The elastic constant C13, Young's modulus and elastic constant C12 of 11 crystals that contain zirconium are shown below. They were computed with UPET 0.3.1 at the PET-OMAD-S level.

| crystal | structure | C13 (GPa) | Young's modulus (GPa) | C12 (GPa) |
|---|---|---|---|---|
| Na2ZrMoO6 | R3 | 70 | 143.5 | 73.2 |
| Zr2NbCN2 | I4mm | 107 | 365.8 | 212.7 |
| ZrTaC2 | P4/mmm | 98 | 402.7 | 220.3 |
| ZrVN2 | R-3m | 209 | 338.2 | 176.6 |
| ZrSn3S8 | R-3m | 17 | 67.5 | 23.5 |
| ZrHfRu2Sb2 | R3m | 121 | 73.2 | 117.5 |
| ZrWC | P3m1 | 138 | 204.4 | 118.2 |
| ZrVWC3 | P3m1 | 193 | 427.2 | 165.7 |
| Zr2HfNb2N5 | R3m | 200 | 354.8 | 142.8 |
| Zr5CN4 | R-3m | 160 | 348.1 | 129.5 |
| Zr3Nb2N5 | R-3m | 214 | 327.1 | 143.4 |

The table shows a tendency. The higher the elastic constant C12, the higher the Young's modulus, in most cases. Zr2NbCN2 and ZrVWC3 are an exception. Zr2NbCN2 has the higher elastic constant C12 (212.7 GPa against 165.7 GPa). Yet its Young's modulus is lower, at 365.8 GPa against 427.2 GPa.

ZrVN2 and Zr2HfNb2N5 likewise depart from the pattern. Although ZrVN2 has a higher elastic constant C12 (176.6 GPa versus 142.8 GPa), its Young's modulus is lower (338.2 GPa versus 354.8 GPa). The Young's modulus of ZrVWC3 is 427.2 GPa. This is the highest value in the table. The Young's modulus of ZrSn3S8 is the lowest, at 67.5 GPa.